# Minimum direct gaps calculated for crystals that contain zinc

For 11 crystals that contain zinc we have calculated the minimum direct gaps with PBEsol+D3, using GPAW, and the results are collected in the following table. Before these calculations were made, the structures were relaxed with r2SCAN+D3(BJ), a different method. Unlike the other columns, the mean atomic mass is not calculated but follows from the formula alone.

| crystal | mean atomic mass (u) | minimum direct gap (eV) |
|---|---|---|
| ZnH10C10N2Cl4 (P2_1/c) | 13.53 | 2.0 |
| ZnSnTeSe (P-6m2) | 97.67 | 0.4 |
| ZnSnO2 (P2_1/m) | 54.02 | 1.5 |
| ZnSnO2 (P4mm) | 54.02 | 1.8 |
| ZnPS3 (C2/m) | 38.51 | 2.4 |
| ZnH10C10I4N2 (P2_1/c) | 27.08 | 1.0 |
| ZnH10C10N2F4 (P2_1/c) | 11.10 | 2.5 |
| Zn2PI (P3m1) | 72.16 | 0.7 |
| ZnCdH4O4 (P2/m) | 24.58 | 1.9 |
| ZnH10C10Br4N2 (P2_1/c) | 20.12 | 1.6 |
| ZnGeCl6 (C2) | 43.84 | 2.4 |

The minimum direct gap spans a range from 0.4 eV for ZnSnTeSe up to 2.5 eV for ZnH10C10N2F4. On the whole, the minimum direct gap is smaller where the mean atomic mass is higher. This is a tendency, not a strict law. The tendency does not hold for ZnGeCl6 and ZnH10C10Br4N2. Here the crystal with the higher mean atomic mass, ZnGeCl6 (43.84 u against 20.12 u), has the larger minimum direct gap: 2.4 eV against 1.6 eV.